### Point defects in crystals that contain cobalt: density of states near the Fermi level and defect formation energy

Here we turn to 19 point defects in crystals that contain cobalt, whose density of states near the Fermi level and defect formation energy were calculated with PBEsol. All calculations were made in Quantum ESPRESSO, and the table below sets out the results.

| crystal | crystal structure | defect | DOS within 0.4 eV of the Fermi level (states/eV per atom) | defect formation energy (eV) |
|---|---|---|---|---|
| CoNi3Pd4 | R-3m | Ni-on-Co antisite, cell of 32 atoms | 1.39 | −0.153 |
| Co | fcc | H interstitial, cell of 28 atoms | 1.03 | −0.026 |
| FeCoPd | Imm2 | Fe-on-Co antisite, cell of 27 atoms | 1.02 | −0.025 |
| Fe2Co | R32 | Fe-on-Co antisite, cell of 24 atoms | 1.48 | 0.010 |
| CoNi3Si8 | Pmmm | Ni-on-Si antisite (next to 4 Ni), cell of 24 atoms | 0.29 | 0.161 |
| MnFeCo3Ni3 | R-3m | Fe-on-Co antisite, cell of 32 atoms | 1.11 | 0.162 |
| Co2Pd | Immm | Co-on-Pd antisite, cell of 27 atoms | 1.05 | 0.173 |
| TaCo4Mo | F-43m | Co-on-Mo antisite, cell of 24 atoms | 1.50 | 0.206 |
| MnCoNi6 | P4/mmm | N interstitial, cell of 33 atoms | 1.17 | 0.316 |
| CoAgSi4 | R-3m | Ag interstitial, cell of 25 atoms | 0.28 | 0.512 |
| Co3PdSi4 | R3 | Pd-on-Si antisite (next to 6 Co, 1 Pd and 6 Si), cell of 32 atoms | 0.37 | 0.651 |
| Al2CoRu | Heusler | Al-on-Ru antisite, cell of 32 atoms | 0.37 | 0.986 |
| CoSi2 | fluorite | N interstitial, cell of 25 atoms | 0.30 | 1.404 |
| CoPt | P4/mmm | Co vacancy, cell of 31 atoms | 1.14 | 1.422 |
| CoNiB | Fmmm | B vacancy, −2.4% biaxial strain in the (100) plane, cell of 23 atoms | 0.94 | 1.535 |
| NbCo2 | cubic Laves | Co vacancy, cell of 23 atoms | 1.51 | 2.243 |
| TiNb3Co8 | P-4m2 | Nb vacancy (next to 12 Co and 4 Nb), cell of 23 atoms | 1.41 | 2.475 |
| ZrCo2Si2 | I4/mmm | Si-on-Zr antisite, cell of 25 atoms | 0.59 | 4.371 |
| LaCo2B2 | I4/mmm | La-on-Co antisite, cell of 25 atoms | 0.58 | 6.668 |

The defect formation energy spans a range from −0.153 eV for the Ni-on-Co antisite in CoNi3Pd4 up to 6.668 eV for the La-on-Co antisite in LaCo2B2. Between the defect formation energy and the density of states near the Fermi level no clear relation can be seen in this table. For the Ni-on-Si antisite in CoNi3Si8 the defect formation energy is 0.161 eV, for the Fe-on-Co antisite in MnFeCo3Ni3 it is 0.162 eV, hardly different. The density of states near the Fermi level of the two, 0.29 states/eV per atom and 1.11 states/eV per atom, differs clearly.

All defects considered here are neutral. Their energies refer to exchange of atoms with the pure elements.